Calculations with revPBE in GPAW 26.7.0 yield the band gap, effective hole mass and effective electron mass for 12 crystals that contain zinc. These values make up the table. The structures used here come from an earlier relaxation with PBEsol. The formula alone fixes the mean atomic mass listed in the table.

```
crystal,mean atomic mass (u),band gap (eV),hole mass (mₑ),electron mass (mₑ)
ZnTl2GeSe4 (I-42m),107.83,0.33,0.506,0.4
Zn3Cd3Te5Se (Cm),104.20,0.53,0.181,0.1
Zn2HgTe3 (I-4m2),119.02,0.60,0.123,0.1
Zn2Cd4Te5Se (Pmm2),108.11,0.88,0.185,0.1
Zn2HgS3 (I-4m2),71.25,1.13,0.299,0.1
MgZn2HgS4 (P3m1),60.49,1.22,0.478,0.2
ZnSnO3 (R32),46.42,1.26,1.708,0.2
Zn2GeSnO6 (R3),41.81,1.39,2.732,0.2
MgZn2Se3 (P3m1),65.33,1.68,0.370,0.1
Zn2CdS3 (I-4m2),56.56,1.80,0.368,0.2
MgZn2CdS4 (P3m1),49.46,1.83,0.551,0.2
MgZn2S3 (I-4m2),41.87,2.65,0.491,0.2
```

- The effective hole mass ranges from 0.123 mₑ for Zn2HgTe3 to 2.732 mₑ for Zn2GeSnO6.
- The effective hole mass and the mean atomic mass broadly run in opposite directions.
- ZnTl2GeSe4 and Zn2CdS3 form an exception. The effective hole mass of ZnTl2GeSe4 (0.506 mₑ) is larger than that of Zn2CdS3 (0.368 mₑ). Even so, the mean atomic mass of ZnTl2GeSe4 (107.83 u) is higher than that of Zn2CdS3 (56.56 u).
- Averaged over the 3 crystals that contain tellurium, the effective hole mass is 0.163 mₑ. For the remaining crystals the mean is 0.834 mₑ.